### Point defects in crystals that contain palladium, change in volume per atom, distance to the site's neighbours and substitution energy

Calculated values, MACE-MPA-0 in MACE: change in volume per atom, distance to the site's neighbours and substitution energy for 14 point defects in crystals that contain palladium, one row per crystal.

| crystal | crystal structure | defect | change in volume (%) | mean distance to neighbours (Å) | substitution energy (eV) |
|---|---|---|---|---|---|
| LiGa2Pd | Heusler | Pb-doped, cell of 32 atoms | 3.27 | 2.8219 | 1.1 |
| Li2AlPd | F-43m | Hg-doped, cell of 32 atoms | 2.28 | 2.7512 | 0.5 |
| FePdSi4 | R-3m | Ag-doped, cell of 24 atoms | 1.80 | 2.6125 | 2.2 |
| Ni2Pd2SiGe3 | Pm | As-doped, cell of 32 atoms | 1.11 | 2.6002 | 0.4 |
| CaPd2Si2 | I4/mmm | As-doped, cell of 25 atoms | 0.80 | 2.5844 | 0.0 |
| V3Pd | Pm-3n | Mo-doped, cell of 32 atoms | 0.66 | 2.8110 | 0.1 |
| Cu3Pd | Cu3Au type | Ag-doped, cell of 32 atoms | 0.61 | 2.6610 | 0.7 |
| Pd2SiGe | Pmc2_1 | Zn-doped, cell of 32 atoms | 0.43 | 2.6899 | 0.0 |
| Pd5SnP | P4/mmm | Sb-doped, cell of 28 atoms | 0.18 | 2.8801 | 0.5 |
| CaPd5 | P6/mmm | Sr-doped, +1.6% biaxial strain in the (0001) plane, cell of 36 atoms | 0.12 | 3.3758 | 0.0 |
| LiTlPd2 | I4/mmm | Cd-doped, cell of 32 atoms | -0.39 | 2.8518 | -0.2 |
| Al3Pd4Ge | R3 | Si-doped, cell of 32 atoms | -0.63 | 2.7892 | -0.3 |
| Cu5Au2Pd | P4/mmm | Li-doped, cell of 32 atoms | -1.12 | 2.6728 | -0.4 |
| BaNaPdH3 | P6_3/mmc | Li-doped, cell of 36 atoms | -1.54 | 2.2272 | -0.3 |

I find no clear relation between the substitution energy and the distance to the site's neighbours in this table. For the record: neutral defects only, and energies relative to the pure elements for any atoms exchanged.